Computed density of states near the Fermi level and net spin moment per atom of single layers

In SIESTA 5.4.2, we ran LDA calculations on 6 single layers. The table holds the resulting density of states near the Fermi level and net spin moment per atom. For the structure relaxation, PBE+D3(BJ) was used, which is not the method behind the values shown here.

```
crystal    DOS within 0.2 eV of the Fermi level (states/eV per atom)  net moment per atom (μB)
CrCo3O8                                                          0.8                      0.22
NbVS4                                                            0.9                      0.13
VPt3Se8                                                          0.3                      0.08
NaTiWO4                                                          0.5                      0.08
ScCuAsCl                                                         1.0                      0.00
MgCuBr3Cl                                                        0.8                      0.00
```

With 1.0 states/eV per atom, the density of states near the Fermi level of ScCuAsCl is the highest in this table. The density of states near the Fermi level of VPt3Se8, 0.3 states/eV per atom, is the lowest. The net spin moment per atom does not follow the density of states near the Fermi level in any clear way here.